Listed below are 9 crystals that contain niobium together with their mean nearest-neighbour distance and formation energy. These values were obtained from calculations with PBEsol performed in GPAW.

| crystal | structure | mean nearest-neighbour distance (Å) | formation energy (eV/atom) |
|---|---|---|---|
| NbWMo2Si2C2 | P3m1 | 2.29 | -0.19 |
| HfNbCN | P-6m2 | 2.15 | -0.96 |
| TiNbCu6 | Pmm2 | 2.52 | -0.02 |
| Ta2NbSi6 | C222 | 2.57 | -0.61 |
| NbAsO4 | P-4m2 | 2.01 | -1.83 |
| Nb2CN | P-3m1 | 2.20 | -0.98 |
| NbSi5Ge3C3 | P3m1 | 2.16 | 0.15 |
| AgNbO3 | Cmcm | 2.07 | -1.89 |
| NbAg2Rh | P4/mmm | 2.64 | 0.16 |

A tendency was apparent for the mean nearest-neighbour distance to be larger in crystals whose formation energy was higher. A comparison of NbSi5Ge3C3 and Ta2NbSi6 gave a contrary result: NbSi5Ge3C3 had a higher formation energy (0.15 eV/atom, against -0.61 eV/atom for Ta2NbSi6), but its mean nearest-neighbour distance was smaller (2.16 Å, against 2.57 Å). The highest formation energy in the table was found for NbAg2Rh (0.16 eV/atom), the lowest for AgNbO3 (-1.89 eV/atom).